The volume per atom and maximum zone-centre phonon frequency without LO shift of 18 crystals of space group P6_3/mmc that contain phosphorus are given below. Each value is a calculated result. The calculations used PBEsol in VASP.

```json
[
  {"crystal": "Cu3P", "volume per atom (Å³)": 12.262, "max. phonon at Γ, no LO shift (cm⁻¹)": 348},
  {"crystal": "Li2CuP", "volume per atom (Å³)": 13.140, "max. phonon at Γ, no LO shift (cm⁻¹)": 453},
  {"crystal": "Li3P", "volume per atom (Å³)": 14.338, "max. phonon at Γ, no LO shift (cm⁻¹)": 492},
  {"crystal": "Li2AgP", "volume per atom (Å³)": 15.095, "max. phonon at Γ, no LO shift (cm⁻¹)": 446},
  {"crystal": "ReP2", "volume per atom (Å³)": 15.405, "max. phonon at Γ, no LO shift (cm⁻¹)": 423},
  {"crystal": "Ca3BPO3", "volume per atom (Å³)": 16.143, "max. phonon at Γ, no LO shift (cm⁻¹)": 1289},
  {"crystal": "NaBeP", "volume per atom (Å³)": 16.892, "max. phonon at Γ, no LO shift (cm⁻¹)": 656},
  {"crystal": "SrCuP", "volume per atom (Å³)": 20.142, "max. phonon at Γ, no LO shift (cm⁻¹)": 273},
  {"crystal": "HgP2", "volume per atom (Å³)": 21.557, "max. phonon at Γ, no LO shift (cm⁻¹)": 532},
  {"crystal": "SrAl2P2", "volume per atom (Å³)": 22.391, "max. phonon at Γ, no LO shift (cm⁻¹)": 432},
  {"crystal": "SrAgP", "volume per atom (Å³)": 22.546, "max. phonon at Γ, no LO shift (cm⁻¹)": 251},
  {"crystal": "Na3P", "volume per atom (Å³)": 22.960, "max. phonon at Γ, no LO shift (cm⁻¹)": 237},
  {"crystal": "KZnP", "volume per atom (Å³)": 23.730, "max. phonon at Γ, no LO shift (cm⁻¹)": 327},
  {"crystal": "CaIn2P2", "volume per atom (Å³)": 24.208, "max. phonon at Γ, no LO shift (cm⁻¹)": 294},
  {"crystal": "BaAuP", "volume per atom (Å³)": 24.761, "max. phonon at Γ, no LO shift (cm⁻¹)": 214},
  {"crystal": "SrIn2P2", "volume per atom (Å³)": 25.740, "max. phonon at Γ, no LO shift (cm⁻¹)": 276},
  {"crystal": "BaIn2P2", "volume per atom (Å³)": 27.229, "max. phonon at Γ, no LO shift (cm⁻¹)": 263},
  {"crystal": "K3P", "volume per atom (Å³)": 34.281, "max. phonon at Γ, no LO shift (cm⁻¹)": 171}
]
```

The volume per atom mostly falls as the maximum zone-centre phonon frequency without LO shift grows. A few crystals may break this pattern. NaBeP and Cu3P go against this tendency. NaBeP has the higher maximum zone-centre phonon frequency without LO shift, 656 cm⁻¹ against 348 cm⁻¹. Yet its volume per atom is larger, 16.892 Å³ against 12.262 Å³. Of all crystals here, K3P has the largest volume per atom. Its value is 34.281 Å³. The smallest volume per atom is that of Cu3P, at 12.262 Å³. 3 crystals contain lithium. Their mean volume per atom is 14.191 Å³. The mean for the others is 22.016 Å³. The series CaIn2P2 24.208 Å³, SrIn2P2 25.740 Å³, BaIn2P2 27.229 Å³ replaces one element by the next in its group. Each step raises the volume per atom.